**Crystals of three elements compared by elastic constant C11, transverse speed of sound and minimum optical phonon frequency**

The table below lists the elastic constant C11, transverse speed of sound and minimum optical phonon frequency of 11 crystals of three elements, calculated with MACE-MPA-0 in MACE. The mean atomic mass in the table is not a calculated result. It follows directly from the formula.

| crystal | mean atomic mass (u) | C11 (GPa) | transverse speed of sound (km/s) | min. optical phonon at Γ (cm⁻¹) |
|---|---|---|---|---|
| ZrNbC2 (P-3m1) | 52 | 356 | 3.88 | -85.13 |
| ScRe6Ge6 (P6/mmm) | 123 | 299 | 2.04 | -51.77 |
| Cd4As2Se (P-6m2) | 97 | 59 | 1.47 | -34.61 |
| MnCrTe2 (R3m) | 91 | 56 | 1.45 | 32.32 |
| Cd3BiO8 (R-3m) | 56 | 31 | 1.69 | 35.58 |
| Nb4Al3C6 (P6_3/mmc) | 40 | 455 | 4.68 | 40.95 |
| MnCoPd (P3m1) | 73 | 204 | 2.35 | 48.63 |
| LuGaO3 (R3) | 59 | 289 | 2.82 | 97.17 |
| AlRu2W (Heusler) | 103 | 355 | 2.65 | 107.31 |
| HfTi2C3 (P-3m1) | 52 | 489 | 4.94 | 153.82 |
| PtRhSi (half-Heusler) | 109 | 366 | 2.54 | 202.13 |

As a rule, the transverse speed of sound and the elastic constant C11 go up together here, though not in every case. LuGaO3 and PtRhSi go against this: LuGaO3 has a transverse speed of sound of 2.82 km/s and PtRhSi one of 2.54 km/s, but the elastic constant C11 is 289 GPa for LuGaO3 and 366 GPa for PtRhSi, so that of LuGaO3 is lower. For the 3 crystals that contain carbon, the mean elastic constant C11 is 433 GPa, while the other crystals average 207 GPa. HfTi2C3 has the highest elastic constant C11 in the table, at 489 GPa, and Cd3BiO8 the lowest, at 31 GPa. Negative entries in the phonon table are how imaginary frequencies are written here. Where one appears, the structure is not stable as given.